We run VASP 6.6.1 with PBE on 12 crystals of space group Im-3m that contain germanium and report their calculated lattice parameter a, formation energy and maximum atomic spin moment in the table. Unlike the other columns, the mean atomic mass depends only on the formula.

| crystal | a (Å) | formation energy (eV/atom) | mean atomic mass (u) | max. spin moment of an atom (μB) |
|---|---|---|---|---|
| Lu4CoGe12 | 8.654 | −0.28 | 95.90 | 0.76 |
| Y4Ga6FeGe6 | 8.621 | −0.48 | 74.45 | 0.00 |
| La4Co12Ge | 8.237 | 0.03 | 78.56 | 1.22 |
| Mn4Pd7Ge6 | 8.176 | −0.27 | 82.38 | 4.00 |
| Lu4Fe6OsGe6 | 8.099 | −0.43 | 97.70 | 1.51 |
| Lu4Ni7Ge6 | 8.082 | −0.67 | 90.97 | 0.00 |
| Mn4Ir7Ge6 | 8.064 | −0.21 | 117.71 | 3.79 |
| Cr4Ir7Ge6 | 8.047 | −0.15 | 117.02 | 3.18 |
| Lu4Co6RuGe6 | 8.040 | −0.62 | 93.55 | 0.00 |
| Lu4Co7Ge6 | 8.010 | −0.59 | 91.07 | 0.00 |
| Hf4Fe6CoGe6 | 7.866 | −0.47 | 90.81 | 0.99 |
| Ti4Fe6CoGe6 | 7.688 | −0.41 | 60.07 | 1.11 |

The mean maximum atomic spin moment reaches 0.45 μB among the 5 crystals that contain lutetium and 2.04 μB among the rest. A higher formation energy tends to go with a larger maximum atomic spin moment in this set. One exception involves La4Co12Ge and Mn4Pd7Ge6. The formation energy of La4Co12Ge is higher (0.03 eV/atom against −0.27 eV/atom), but its maximum atomic spin moment is smaller (1.22 μB against 4.00 μB).